Films with (11-20) faces: work function and maximum atomic spin moment

The table lists the work function and maximum atomic spin moment of 9 films with (11-20) faces, calculated with PBEsol in SIESTA 5.4.2. The geometries come from an earlier relaxation with another method, PBE.

```
crystal         crystal structure   film  work function (eV)  max. spin moment of an atom (μB)
CrAgSe2(11-20)                R3m  3.8 Å                 5.0                              3.30
CoNiRu(11-20)                P3m1  3.9 Å                 4.2                              1.83
CoCu(11-20)               WC type  5.0 Å                 4.2                              1.91
FePd(11-20)                  R-3m  9.5 Å                 4.2                              3.19
MnCoGe(11-20)            P6_3/mmc  4.1 Å                 4.5                              3.13
AlCoAg(11-20)                P3m1  5.6 Å                 4.0                              1.56
CrTe(11-20)             NiAs type  4.1 Å                 4.3                              4.16
CrSb(11-20)             NiAs type  6.0 Å                 4.4                              3.58
BaMnO3(11-20)            P6_3/mmc  8.6 Å                 4.2                              2.60
```

The largest maximum atomic spin moment belongs to CrTe(11-20), at 4.16 μB, and the smallest maximum atomic spin moment to AlCoAg(11-20), at 1.56 μB. Crystals with a larger maximum atomic spin moment mostly have a larger work function. Compare CrTe(11-20) and CrAgSe2(11-20): CrTe(11-20) has the larger maximum atomic spin moment (4.16 μB, 3.30 μB), but the smaller work function (4.3 eV, 5.0 eV). Averaged over the 3 crystals that contain chromium, the maximum atomic spin moment is 3.68 μB, against 2.37 μB for the others.